None of the numbers in this table were measured. They are the mean nearest-neighbour distance and band gap of 16 films that contain zinc, computed with PBEsol in Quantum ESPRESSO 7.5.

```
crystal	crystal structure	film	mean nearest-neighbour distance (Å)	band gap (eV)
Sc2ZnPb(110)	P4/mmm	4.9 Å	2.8180	0.00
Zr4ZnPt(100)	C2/m	5.4 Å	2.7546	0.00
Zr2ZnPt(110)	P4mm	7.1 Å	2.7050	0.00
Zn2CdAgPt4(110)	–	8 Å, Ag at the surface	2.6188	0.00
ZnTl2GeSe4(100)	I-42m	7.9 Å	2.5922	0.82
ZnRu2Ge(110)	P4/mmm	8.4 Å	2.5310	0.00
Zn5TeSe3S(010)	Imm2	6.0 Å	2.3855	1.50
ZnSiP2(11-20)	R3m	5.7 Å	2.2313	0.00
Zn3BeSeS3(11-20)	R3m	9.4 Å	2.2151	2.40
ZnSiS3(010)	Cc	11.1 Å	2.1172	1.73
ZnSnO3(0001)	R-3	18.7 Å	2.0028	1.72
Mg3ZnO4(010)	C2/m	6.0 Å	1.9931	1.56
MgZn2CdO4(010)	Amm2	11.8 Å	1.9423	0.00
Ta2ZnO6(001)	P4_2/mnm	9.2 Å	1.8711	2.89
ZnGeN2(010)	P2_1/c	12.7 Å	1.8687	1.53
ZnSiN2(010)	Pna2_1	12.5 Å	1.7862	2.56
```

On the whole, the mean nearest-neighbour distance and the band gap move in opposite directions: where the mean nearest-neighbour distance is larger, the band gap is usually smaller. Compare Zn5TeSe3S(010) and MgZn2CdO4(010): the mean nearest-neighbour distance is larger for Zn5TeSe3S(010) (2.3855 Å, against 1.9423 Å), while the band gap is larger (1.50 eV, against 0.00 eV).

Zn3BeSeS3(11-20) and ZnGeN2(010) also go against the trend. Although Zn3BeSeS3(11-20) has the larger mean nearest-neighbour distance of the two (2.2151 Å versus 1.8687 Å), the band gap of Zn3BeSeS3(11-20) is larger: 2.40 eV, compared with 1.53 eV for ZnGeN2(010). If we separate the 3 crystals that contain platinum from the rest, the mean band gap comes to 0.00 eV for that group and 1.29 eV for the others.